Recorded below are the maximum zone-centre phonon frequency without LO shift and elastic constant C13 of 8 crystals that contain tellurium. Every value was calculated with r2SCAN using GPAW 26.7.0.

```
crystal,structure,"max. phonon at Γ, no LO shift (cm⁻¹)",C13 (GPa)
NaAlTe2,I-42d,330.9,21.9
Hg3TeS2,P3m1,267.3,35.6
Zn3Te2Se,I-4m2,206.1,42.5
GaCuHg2Te4,I-4,204.4,38.8
GaAgTe2,I-42d,203.6,39.5
ZnTe,P6_422,190.4,37.1
ZnCd2Te3,I-4m2,172.8,36.2
CdTe,wurtzite,143.3,26.7
```

The elastic constant C13 ranges from 21.9 GPa for NaAlTe2 to 42.5 GPa for Zn3Te2Se. Ordering the crystals by elastic constant C13 does not bring the maximum zone-centre phonon frequency without LO shift into any recognisable order.